# Crystals that contain boron and their calculated elastic constant C33, bulk modulus and formation energy

For 10 crystals that contain boron, the elastic constant C33, bulk modulus and formation energy were calculated with LDA using GPAW, and the results are collected in the table below. Unlike the other columns, the mean atomic mass is not calculated but is determined by the formula alone.

| crystal | C33 (GPa) | bulk modulus (GPa) | formation energy (eV/atom) | mean atomic mass (u) |
|---|---|---|---|---|
| B2PN (R3m) | 642.9 | 234.31 | -0.43 | 17 |
| GaB2SbAs2 (P3m1) | 244.2 | 102.81 | 0.17 | 60 |
| LuBSe3 (R-3c) | 67.3 | 65.96 | -0.80 | 85 |
| InB3P4 (I-42m) | 238.7 | 135.26 | -0.11 | 34 |
| GaBP2 (P-4m2) | 240.2 | 124.16 | -0.19 | 36 |
| BP (P6_3/mmc) | 26.2 | 74.93 | 0.02 | 21 |
| GaB2SbAs2 (I-4m2) | 195.1 | 105.21 | 0.14 | 60 |
| TaB2 (P6/mmm) | 510.1 | 333.00 | -0.72 | 68 |
| GaBP2 (P3m1) | 325.0 | 117.39 | -0.13 | 36 |
| MgTiB4 (P6/mmm) | 362.5 | 200.87 | -0.62 | 19 |

Among these crystals, the bulk modulus is highest for TaB2 (333.00 GPa) and lowest for LuBSe3 (65.96 GPa). A tendency can be observed for the bulk modulus to be higher in crystals whose elastic constant C33 is higher, though not without exceptions. Compared with InB3P4, GaB2SbAs2 (P3m1) has the higher elastic constant C33 (244.2 GPa against 238.7 GPa) and nevertheless the lower bulk modulus (102.81 GPa against 135.26 GPa), contrary to the tendency.